**Crystals that contain lanthanum compared by band gap and mean nearest-neighbour distance**

This table holds calculated values of band gap and mean nearest-neighbour distance for 12 crystals that contain lanthanum. The calculations used HSE06 and were run in VASP.

```
crystal    structure  band gap (eV)  mean nearest-neighbour distance (Å)
LaYSi2O7          C2            6.5                               1.7516
La2MgGeO6        R-3            6.1                               2.0127
LaScO3          R-3c            5.8                               2.1444
LaYGa2O6         R32            5.7                               2.0367
LaLu3Y2O9         Cm            5.4                               2.2338
LaVO4       I4_1/amd            4.7                               1.8320
LaAlCu2O4       C2/m            2.6                               1.9020
LaAuSe2         Pnnm            2.3                               2.5889
Ba2LaRuO6        P-1            2.2                               2.1491
LaAlSe3         R-3c            1.3                               2.6199
LaMgNO        P4/mmm            1.2                               2.3288
LaN        rock salt            0.7                               2.6417
```

The mean nearest-neighbour distance spans from 1.7516 Å for LaYSi2O7 to 2.6417 Å for LaN. The table shows a tendency for the mean nearest-neighbour distance to drop as the band gap rises. Compare LaScO3 and LaVO4: the band gap is 5.8 eV for LaScO3 and 4.7 eV for LaVO4, while the mean nearest-neighbour distance is 2.1444 Å and 1.8320 Å. Against the tendency, the mean nearest-neighbour distance of LaScO3 is larger. The comparison of LaYGa2O6 with LaAlCu2O4 gives one more exception. With 5.7 eV, the band gap of LaYGa2O6 is larger than the 2.6 eV of LaAlCu2O4, but the mean nearest-neighbour distance of LaYGa2O6 is larger, 2.0367 Å against 1.9020 Å.

Calculations of this kind do not show whether all of these crystals can be made. Some exist only on paper.